# Computed minimum direct gaps of crystals that contain nitrogen

For 14 crystals that contain nitrogen, the minimum direct gaps were calculated with WC in GPAW 26.7.0 and collected in the table below. All crystal structures came from an earlier relaxation with PBEsol. No calculation was needed for the mean atomic mass, which followed from the formula.

| crystal | minimum direct gap (eV) | mean atomic mass (u) |
|---|---|---|
| Li3TlH8N4 (I-4) | 1.7 | 18 |
| Al2GaAsN4 (Pm) | 1.2 | 32 |
| Sr3SbN (Pm-3m) | 0.2 | 80 |
| Al2GaN3 (Cmc2_1) | 3.3 | 28 |
| Li3InH8N4 (I-4) | 1.2 | 12 |
| KLi3H8N4 (I-4) | 2.5 | 8 |
| AlGaIn2N4 (P3m1) | 0.2 | 48 |
| Sn3N4 (P31c) | 0.3 | 59 |
| Y4InN5 (Immm) | 0.8 | 54 |
| BN (zinc blende) | 8.8 | 12 |
| Al2Ga2PN3 (Pm) | 0.3 | 33 |
| LiFeN (P6_3mc) | 0.6 | 26 |
| B5Sb2AsN2 (C2) | 0.8 | 40 |
| ScAlN2 (P-3m1) | 1.3 | 25 |

A higher mean atomic mass tended to go with a smaller minimum direct gap in this table. Not every pair followed it. Al2GaN3 had a higher mean atomic mass than Li3InH8N4 (28 u against 12 u), but a minimum direct gap of 3.3 eV, which was larger than the 1.2 eV of Li3InH8N4.